Calculated density of states near the Fermi level and maximum atomic spin moment of point defects in crystals that contain cobalt

This table covers 8 point defects in crystals that contain cobalt. For each, it gives the density of states near the Fermi level and maximum atomic spin moment, calculated with PBE in VASP.

| crystal | crystal structure | defect | DOS within 0.4 eV of the Fermi level (states/eV per atom) | max. spin moment of an atom (μB) |
|---|---|---|---|---|
| FeCo | R-3m | Fe vacancy, cell of 31 atoms | 1.15 | 2.580 |
| AlCoCu | half-Heusler | Pb-doped, cell of 24 atoms | 1.12 | 0.816 |
| Co2B | I4/mcm | C-doped, cell of 24 atoms | 1.03 | 1.102 |
| La2AlCo2As | P4mm | Al vacancy, cell of 23 atoms | 0.94 | 0.510 |
| AlCo | P2_13 | Al-on-Co antisite, cell of 32 atoms | 0.81 | 0.326 |
| Al7Co4Cu3 | P3m1 | 11.1% Cd | 0.65 | 1.484 |
| CrCo2Si | Heusler | As-doped, cell of 32 atoms | 0.62 | 2.174 |
| Al2CoPt | P4/mmm | 12.5% Pd | 0.39 | 0.796 |

The density of states near the Fermi level does not follow the maximum atomic spin moment in any clear way here. The maximum atomic spin moment is largest for the Fe vacancy in FeCo, at 2.580 μB, and smallest for the Al-on-Co antisite in AlCo, at 0.326 μB. For the 5 crystals that contain aluminium, the maximum atomic spin moment averages 0.786 μB. The remaining crystals average 1.952 μB.